For 7 films that contain sodium I calculated the surface energy and mean nearest-neighbour distance with PET-OMAD-S+D3(BJ), using UPET. The results are in the table.

| crystal | crystal structure | film | surface energy (J/m²) | mean nearest-neighbour distance (Å) |
|---|---|---|---|---|
| NaZnAs(100) | P4/nmm | 8.2 Å | 0.9 | 2.612 |
| NaNbSe2(11-20) | P6_3/mmc | 3.5 Å | 1.3 | 2.641 |
| NaBr(110) | rock salt | 12.6 Å | 0.5 | 2.866 |
| NaAgO(110) | I4/mmm | 19.9 Å | 0.6 | 2.116 |
| Na2In3AgS6(010) | C2/m | 5.7 Å | 0.9 | 2.545 |
| NaLiCl2(110) | P4/mmm | 13.4 Å | 0.3 | 2.561 |
| Na3VO4(100) | I-42m | 12.5 Å | 1.1 | 1.902 |

The mean nearest-neighbour distance ranged from 1.902 Å for Na3VO4(100) up to 2.866 Å for NaBr(110). The mean nearest-neighbour distance did not follow the surface energy in any clear way here.